Table below has 10 point defects in crystals that contain nitrogen. Columns: change in volume per atom and distance to the site's neighbours. All values calculated with LDA in VASP 6.6.1.

```
crystal     crystal structure                                                            defect  change in volume (%)  mean distance to neighbours (Å)
NbN                    I4_1md                                                            25% Ge                15.932                            2.419
GeN2                     Pa-3                                        Se-doped, cell of 24 atoms                10.408                            1.778
BN                      I-4m2  S-doped, −2% biaxial strain in the (001) plane, cell of 32 atoms                 2.883                            1.780
Al2Ga2AsN3                 Cm                                                          12.5% Pb                 2.589                            2.349
AlN                  wurtzite                                        Ge-doped, cell of 36 atoms                 1.561                            2.001
In5BN6                   P31m                                        Sn-doped, cell of 36 atoms                 0.483                            2.156
TaNbVN3                  P3m1                                         C-doped, cell of 24 atoms                 0.408                            2.141
HfTi3AlN3               P-3m1                                                           5.56% O                 0.035                            2.180
Ti3Cr3C2N4               P3m1                                                          11.1% Mn                -0.014                            2.021
Ta2VN3                    P-6               16.7% Nb, −2.25% biaxial strain in the (0001) plane                -0.064                            2.103
```

Checked distance to the site's neighbours against change in volume per atom. No clear relation in this set. Distance to the site's neighbours is almost equal for Se-doped GeN2 and S-doped BN, at 1.778 Å and 1.780 Å. But change in volume per atom is 10.408 % for Se-doped GeN2 and 2.883 % for S-doped BN. The distance to the site's neighbours of NbN with 25% Ge is the largest here, 2.419 Å. That of Se-doped GeN2 is the smallest, 1.778 Å.